### Maximum atomic spin moment, formation energy and band gap on the k-point mesh for a set of crystals of space group P2_1/c

For this exercise we took 9 crystals of space group P2_1/c and calculated their maximum atomic spin moment, formation energy and band gap on the k-point mesh with PBE+U, using VASP. The results are in the table. Zero stands for any gap under 0.1 eV.

| crystal | max. spin moment of an atom (μB) | formation energy (eV/atom) | gap on the k-point mesh (eV) |
|---|---|---|---|
| Co3P2O8 | 2.78 | -2.177 | 2.96 |
| NiPb2B2O6 | 1.78 | -2.065 | 2.90 |
| CrSeO3F | 2.93 | -1.966 | 2.54 |
| CrNi2P2O8 | 3.77 | -2.250 | 2.50 |
| Co2NiAs2O8 | 2.74 | -1.561 | 2.18 |
| V3TlO2F6 | 1.95 | -2.746 | 1.85 |
| NaVAg2F6 | 1.90 | -2.402 | 1.79 |
| La2MnPtO6 | 4.51 | -2.720 | 1.73 |
| Cs6Mn2O7 | 2.90 | -1.714 | 1.35 |

Sorting the crystals by formation energy did not put the band gap on the k-point mesh in any clear order. The formation energy was highest for Co2NiAs2O8 at -1.561 eV/atom and lowest for V3TlO2F6 at -2.746 eV/atom.